For 7 crystals that contain oxygen, the static permittivity and birefringence were calculated with PBEsol using VASP, and the results are collected in the table below.

```
crystal          static relative permittivity  birefringence, extraordinary less ordinary index
HfGeO3 (R3m)                            15.23                                           -0.0889
BeWO4 (F-43m)                            4.01                                            0.0000
KTcO4 (I4_1/a)                           5.80                                            0.0468
ZnSO4 (I-4)                              4.80                                            0.0186
ZnSnBi2O6 (R3)                          33.55                                           -0.0958
Be4SO3 (P-43m)                           9.14                                            0.0000
Na8SeO3 (Pm-3m)                          9.46                                            0.0000
```

The highest static permittivity in the table belongs to ZnSnBi2O6 (33.55). The lowest static permittivity belongs to BeWO4 (4.01). The birefringence and the static permittivity broadly move in opposite directions: entries whose birefringence is higher mostly have a static permittivity that is lower. An exception is KTcO4 compared with BeWO4: although the birefringence of KTcO4 is higher (0.0468 against 0.0000), its static permittivity is higher (5.80 against 4.01).